# Computed substitution energy and change in volume per atom for hydrogen-doped crystals that contain oxygen

What we had here were 10 hydrogen-doped crystals that contain oxygen, and for each of them we calculated the substitution energy and change in volume per atom with SevenNet-0, using SevenNet.

| crystal | crystal structure | defect | substitution energy (eV) | change in volume (%) |
|---|---|---|---|---|
| SiO2 | I-42d | H-doped, cell of 24 atoms | 6.1 | 2.01 |
| MgAl2O4 | Cmcm | H-doped, cell of 70 atoms | 5.6 | 0.88 |
| Mg3ZnO4 | R-3m | H-doped, cell of 32 atoms | 4.9 | 0.88 |
| Ca3SnO | Pm-3m | H-doped, cell of 35 atoms | 5.1 | 0.72 |
| Hf2TiSnO8 | P2 | H-doped, cell of 48 atoms | 3.9 | 0.50 |
| InGaZnO4 | R3m | H-doped, cell of 28 atoms | 3.8 | 0.41 |
| RuO2 | Pa-3 | H-doped, cell of 24 atoms | 2.7 | 0.22 |
| Ta3NbO10 | Amm2 | H-doped, cell of 28 atoms | 4.1 | -0.87 |
| ZrO2 | P4_2/nmc | H-doped, cell of 24 atoms | 4.7 | -1.21 |
| OsO3 | ReO3 type | H-doped, cell of 32 atoms | 1.0 | -7.97 |

For change in volume per atom, the range ran from -7.97 % for H-doped OsO3 up to 2.01 % for H-doped SiO2. On the whole, substitution energy and change in volume per atom moved together here. Where the substitution energy was higher, the change in volume per atom was mostly larger. One exception was H-doped ZrO2 against H-doped InGaZnO4. H-doped ZrO2 had the higher substitution energy (4.7 eV against 3.8 eV), yet its change in volume per atom was smaller, -1.21 % against 0.41 %.

For the defects, we used neutral charge states and energies relative to the pure elements, with which atoms were exchanged.